### Computed values of minimum direct gap, layer spacing and mean nearest-neighbour distance for sheets that contain tin

The following values of minimum direct gap, layer spacing and mean nearest-neighbour distance were computed for 7 sheets that contain tin. All calculations were performed with PBE+D3(BJ) in the unnamed plane-wave code.

| crystal | form | minimum direct gap (eV) | layer spacing (Å) | mean nearest-neighbour distance (Å) |
|---|---|---|---|---|
| MgSn5O6 | 2 layers | 1.6 | 4.70 | 2.1312 |
| Sn3PbO4 | 2 layers | 1.8 | 4.91 | 2.2274 |
| ZrHfSn2S8 | 2 layers | 1.5 | 5.83 | 2.5422 |
| Ge2SnSe3S3 | 2 layers | 0.6 | 5.90 | 2.5075 |
| Sn3Se2S4 | 2 layers | 1.2 | 5.91 | 2.6092 |
| GeSn2Se6 | 2 layers | 0.6 | 6.00 | 2.6207 |
| ZnSnSe2 | parallel, Se over Se | 0.7 | 8.53 | 2.5624 |

If the crystals that contain selenium are taken separately, 4 in number, their mean minimum direct gap is found to be 0.8 eV, compared with 1.6 eV for the remainder. As a rule, though not without exceptions, the layer spacing is smaller for those crystals whose minimum direct gap is larger. The trend does not hold for ZnSnSe2 and Ge2SnSe3S3: although ZnSnSe2 has the larger minimum direct gap of the two (0.7 eV against 0.6 eV), its layer spacing of 8.53 Å is larger than the 5.90 Å of Ge2SnSe3S3.